### Comparing gap between filled and empty levels, change in volume per atom and distance to the site's neighbours in cadmium-doped crystals that contain oxygen

Using the unnamed code with r2SCAN, the gap between filled and empty levels, change in volume per atom and distance to the site's neighbours were calculated for 11 cadmium-doped crystals that contain oxygen. The table below shows what came out.

```
crystal   crystal structure                                                                  defect  gap between filled and empty levels (eV)  change in volume (%)  mean distance to neighbours (Å)
Al2O3                  C2/m                                              Cd-doped, cell of 40 atoms                                      0.00                 3.158                           2.0556
InCuO2                 C2/m  Cd-doped, +0.75% biaxial strain in the (11-20) plane, cell of 36 atoms                                      0.00                 0.950                           2.1164
YAlO3                  Pnma                                              Cd-doped, cell of 40 atoms                                      0.09                 4.266                           2.1408
MgAl2O4                Cmcm                                              Cd-doped, cell of 70 atoms                                      0.34                 2.036                           2.1503
Ta2O5                  C2/c                                              Cd-doped, cell of 28 atoms                                      0.14                 2.198                           2.1845
Y2ZnNiO6                R-3                                              Cd-doped, cell of 40 atoms                                      1.38                 3.737                           2.2102
PbTiO3                 P4mm                                              Cd-doped, cell of 40 atoms                                      0.00                 3.752                           2.2134
Mg2GeO4              spinel                                              Cd-doped, cell of 56 atoms                                      3.56                 1.616                           2.2253
HfO2                 P2_1/c                                              Cd-doped, cell of 24 atoms                                      0.03                 1.725                           2.2755
Li2SiO3              Cmc2_1                                              Cd-doped, cell of 36 atoms                                      0.00                 5.669                           2.3551
BiVO4                I4_1/a                                              Cd-doped, cell of 24 atoms                                      0.00                -3.095                           2.4297
```

In this table, the distance to the site's neighbours and the change in volume per atom do not seem to be related in any clear way. On average, the distance to the site's neighbours is 2.1156 Å for the 3 crystals that contain aluminium and 2.2513 Å for all the others. Among these crystals, the distance to the site's neighbours is largest for Cd-doped BiVO4, where it reaches 2.4297 Å. It is smallest for Cd-doped Al2O3, at 2.0556 Å.